Table of work function, density of states near the Fermi level and surface energy for films with (10-10) faces

For 6 films with (10-10) faces, we calculated the work function, density of states near the Fermi level and surface energy with PBEsol, running PySCF. Here is what came out.

| crystal | crystal structure | film | work function (eV) | DOS within 0.2 eV of the Fermi level (states/eV per atom) | surface energy (J/m²) |
|---|---|---|---|---|---|
| Al(10-10) | hcp | 4.9 Å | 4.5 | 0.47 | 0.9 |
| AlAg(10-10) | R-3m | 6.7 Å | 4.3 | 0.31 | 1.0 |
| IrSn(10-10) | NiAs type | 10.4 Å | 4.6 | 0.48 | 1.4 |
| MoP(10-10) | NiAs type | 11.1 Å | 5.0 | 0.51 | 1.7 |
| WMoGe2(10-10) | P-3m1 | 10.9 Å | 4.4 | 0.69 | 1.9 |
| Hf(10-10) | hcp | 8.2 Å | 4.1 | 1.27 | 2.1 |

At the top end of the density of states near the Fermi level column is Hf(10-10) (1.27 states/eV per atom), and at the bottom end is AlAg(10-10) (0.31 states/eV per atom). As a rough rule here, the higher the density of states near the Fermi level, the higher the surface energy. A case that breaks the pattern is Al(10-10) next to AlAg(10-10). Its density of states near the Fermi level is higher, 0.47 states/eV per atom compared with 0.31 states/eV per atom, and still its surface energy is lower, 0.9 J/m² compared with 1.0 J/m².